The table lists the density of states near the Fermi level, volume per atom, formation energy and Fermi velocity of 6 crystals of space group P3m1, all calculated with PBE in VASP 6.6.1.

| crystal | DOS within 0.2 eV of the Fermi level (states/eV per atom) | volume per atom (Å³) | formation energy (eV/atom) | mean Fermi velocity (×10⁵ m/s) |
|---|---|---|---|---|
| TaRuN2 | 0.38 | 12.6 | -0.2641 | 5.4 |
| ZnInNiSn | 0.46 | 19.7 | -0.1064 | 7.8 |
| CuPd2Sn | 0.47 | 17.0 | 0.0186 | 5.5 |
| TiTaCo | 1.45 | 15.1 | 0.0458 | 2.0 |
| HgMoSbN | 0.50 | 29.4 | 0.5631 | 4.5 |
| MoSnPbC | 0.67 | 21.5 | 0.8865 | 4.5 |

The formation energy ranges from -0.2641 eV/atom for TaRuN2 to 0.8865 eV/atom for MoSnPbC. As a rule, though not without exceptions, a higher density of states near the Fermi level goes with a higher formation energy in this table. TiTaCo and HgMoSbN go against the tendency. With 1.45 states/eV per atom against 0.50 states/eV per atom, the density of states near the Fermi level of TiTaCo is higher, while its formation energy, 0.0458 eV/atom, is lower than that of HgMoSbN, 0.5631 eV/atom.

With PBE, calculated volumes usually exceed measured ones a little. The densities are correspondingly slightly low.